**Mean nearest-neighbour distance and density of states near the Fermi level of films with (0001) faces**

The following mean nearest-neighbour distance and density of states near the Fermi level values were obtained from VASP 6.6.1 calculations with PBE. The set comprised 12 films with (0001) faces.

<table>
<tr><th>crystal</th><th>crystal structure</th><th>film</th><th>mean nearest-neighbour distance (Å)</th><th>DOS within 0.2 eV of the Fermi level (states/eV per atom)</th></tr>
<tr><td>TiAg(0001)</td><td>–</td><td>9 Å, Ag at the surface</td><td>2.82</td><td>1.09</td></tr>
<tr><td>GaCu3(0001)</td><td>P6_3/mmc</td><td>8.5 Å</td><td>2.61</td><td>0.37</td></tr>
<tr><td>Co(0001)</td><td>hcp</td><td>8.0 Å</td><td>2.42</td><td>0.79</td></tr>
<tr><td>Ti2O3(0001)</td><td>R-3c</td><td>7.0 Å</td><td>1.93</td><td>1.26</td></tr>
<tr><td>Ga3Ni2(0001)</td><td>P-3m1</td><td>9.8 Å</td><td>2.45</td><td>0.39</td></tr>
<tr><td>CrW4(0001)</td><td>R-3m</td><td>4.5 Å</td><td>2.48</td><td>1.31</td></tr>
<tr><td>Cu3Sn(0001)</td><td>P6_3/mmc</td><td>6.5 Å</td><td>2.66</td><td>0.41</td></tr>
<tr><td>Hf(0001)</td><td>hcp</td><td>12.6 Å</td><td>3.03</td><td>1.14</td></tr>
<tr><td>Ti3Sn(0001)</td><td>P6_3/mmc</td><td>9.5 Å</td><td>2.81</td><td>1.53</td></tr>
<tr><td>Al3Pd2(0001)</td><td>P-3m1</td><td>10.4 Å</td><td>2.55</td><td>0.23</td></tr>
<tr><td>ZrNb(0001)</td><td>–</td><td>8 Å, Nb at the surface</td><td>2.81</td><td>1.54</td></tr>
<tr><td>NbC(0001)</td><td>P6_3/mmc</td><td>4.4 Å</td><td>2.15</td><td>0.49</td></tr>
</table>

- The density of states near the Fermi level was highest for ZrNb(0001) (1.54 states/eV per atom) and lowest for Al3Pd2(0001) (0.23 states/eV per atom).
- Across these crystals, the mean nearest-neighbour distance gave no useful indication of the density of states near the Fermi level.
- The 3 crystals that contain titanium had a mean density of states near the Fermi level of 1.29 states/eV per atom, the others one of 0.74 states/eV per atom.